Using VASP 6.6.1 with r2SCAN, the formation energies were calculated for 8 crystals of space group P-31m that contain nitrogen. The table below shows what came out. The mean atomic mass in the table comes from the formula of each crystal, not from the calculations.

| crystal | mean atomic mass (u) | formation energy (eV/atom) |
|---|---|---|
| Ti6NO2 | 37.0 | −1.8122 |
| Nb5MoN6 | 53.7 | −1.0817 |
| Ta2N | 125.3 | −1.0369 |
| Nb6CN2 | 66.4 | −0.9384 |
| Ta6CN2 | 125.1 | −0.9325 |
| NbMoN2 | 54.2 | −0.8678 |
| Nb6C5N | 52.6 | −0.7288 |
| Cr2N | 39.3 | −0.2226 |

The formation energy and the mean atomic mass show no clear connection in these results. The crystal with the highest formation energy is Cr2N (−0.2226 eV/atom), and the one with the lowest formation energy is Ti6NO2 (−1.8122 eV/atom).